Using revPBE in FLEUR, we obtain the Fermi velocities of 6 crystals of space group I4/mmm that contain silver. The table below lists the results. We use crystal structures that were relaxed beforehand with PBEsol. The column for mean atomic mass comes from the formula alone and not from the calculations.

| crystal | mean atomic mass (u) | mean Fermi velocity (×10⁵ m/s) |
|---|---|---|
| AgBi2 | 175 | 9.3 |
| AgAu2 | 167 | 11.0 |
| AgSn2 | 115 | 10.0 |
| In2Ag | 113 | 12.3 |
| Ga2Ag | 82 | 10.8 |
| NiCu2Ag | 73 | 5.8 |

We find no clear connection between the Fermi velocity and the mean atomic mass of these crystals. A close match in Fermi velocity, 11.0 ×10⁵ m/s for AgAu2 and 10.8 ×10⁵ m/s for Ga2Ag, comes here with a clear gap in mean atomic mass, 167 u against 82 u. The Fermi velocity is highest for In2Ag, at 12.3 ×10⁵ m/s, and lowest for NiCu2Ag, at 5.8 ×10⁵ m/s.